**Calculated elastic constant C33, mean nearest-neighbour distance and formation energy for crystals of space group P6_3/mmc that contain sulfur**

The table lists elastic constant C33, mean nearest-neighbour distance and formation energy for 8 crystals of space group P6_3/mmc that contain sulfur, all calculated with SevenNet-0 in SevenNet.

| crystal | C33 (GPa) | mean nearest-neighbour distance (Å) | formation energy (eV/atom) |
|---|---|---|---|
| CuInS2 | 200.62 | 2.2696 | -0.365 |
| AlAuS2 | 249.41 | 2.3723 | -0.714 |
| AlInS3 | 132.93 | 2.4415 | -0.740 |
| GaInS3 | 92.87 | 2.4782 | -0.493 |
| KLiS2 | 54.50 | 2.5149 | -0.925 |
| BaZrS3 | 96.94 | 2.7532 | -1.775 |
| ScTlS2 | 89.40 | 2.7610 | -1.389 |
| InTlS2 | 72.77 | 2.8142 | -0.537 |

The mean nearest-neighbour distance broadly runs against the elastic constant C33: a higher elastic constant C33 usually comes with a smaller mean nearest-neighbour distance. ScTlS2 goes against this: its elastic constant C33 is higher than that of KLiS2 (89.40 GPa against 54.50 GPa), yet its mean nearest-neighbour distance of 2.7610 Å is larger than the 2.5149 Å of KLiS2. Range of elastic constant C33: from 54.50 GPa for KLiS2 up to 249.41 GPa for AlAuS2.